### Calculated values: band gap, surface energy, ionisation energy and electron affinity of films that contain fluorine

The following 12 films that contain fluorine are shown with band gap, surface energy, ionisation energy and electron affinity. The calculations used r2SCAN and were run in GPAW.

```
crystal        crystal structure    film  band gap (eV)  surface energy (J/m²)  ionisation energy (eV)  electron affinity (eV)
KAsF6(11-20)                 R-3   7.4 Å          6.561                    0.1                  10.103                    3.54
RbF(001)               rock salt  17.2 Å          5.701                    0.2                   6.049                    0.35
PbF2(010)                   Pnma   9.6 Å          4.681                    0.4                   6.328                    1.65
BaCdAsF(100)              P4/nmm   4.4 Å          1.079                    0.6                   3.746                    2.67
Rb2SiF6(110)               Fm-3m  11.9 Å          7.679                    0.2                   8.488                    0.81
NaBiF4(11-20)               R-3m   4.0 Å          5.038                    0.3                   6.953                    1.91
BaCdPF(100)               P4/nmm   8.7 Å          1.429                    0.7                   3.713                    2.28
KHF2(100)                 I4/mcm  10.9 Å          7.816                    0.3                   8.667                    0.85
BeF2(0001)                P3_121   5.2 Å          8.240                    1.0                  10.063                    1.82
RbAsF6(11-20)                R-3   7.6 Å          6.678                    0.1                   9.954                    3.28
ZnF2(110)                 rutile  13.6 Å          3.740                    0.6                   8.469                    4.73
SrBrF(100)                P4/nmm   4.2 Å          5.470                    0.3                   7.381                    1.91
```

- The band gap is largest for BeF2(0001) (8.240 eV) and smallest for BaCdAsF(100) (1.079 eV).
- Most pairs of crystals follow one pattern. The one with the higher ionisation energy also has the larger band gap.
- One exception is ZnF2(110) against RbF(001). ZnF2(110) has the higher ionisation energy (8.469 eV against 6.049 eV), but its band gap is smaller: 3.740 eV against 5.701 eV.